### Calculated formation energy and mean nearest-neighbour distance of crystals of space group Cmcm

For 8 crystals of space group Cmcm I have computed the formation energy and mean nearest-neighbour distance with MACE-MPA-0, using MACE 0.3.16. The results are collected in the table below.

```
crystal   formation energy (eV/atom)  mean nearest-neighbour distance (Å)
BaPdS2O                       -1.141                                 2.21
CaAg                          -0.341                                 3.06
Y2SiO5                        -3.212                                 1.92
HfTiNbN3                      -1.510                                 2.19
CePtSi2                       -0.981                                 2.60
Ti2NbN3                       -1.506                                 2.11
ZrCu2                         -0.069                                 2.64
AgPbI3                        -0.547                                 3.14
```

A larger mean nearest-neighbour distance goes, in most cases, with a higher formation energy. A counterexample: AgPbI3 (mean nearest-neighbour distance 3.14 Å, formation energy -0.547 eV/atom) and ZrCu2 (mean nearest-neighbour distance 2.64 Å, formation energy -0.069 eV/atom). The mean nearest-neighbour distance of AgPbI3 is larger, yet its formation energy is lower. The formation energy ranges from -3.212 eV/atom for Y2SiO5 to -0.069 eV/atom for ZrCu2.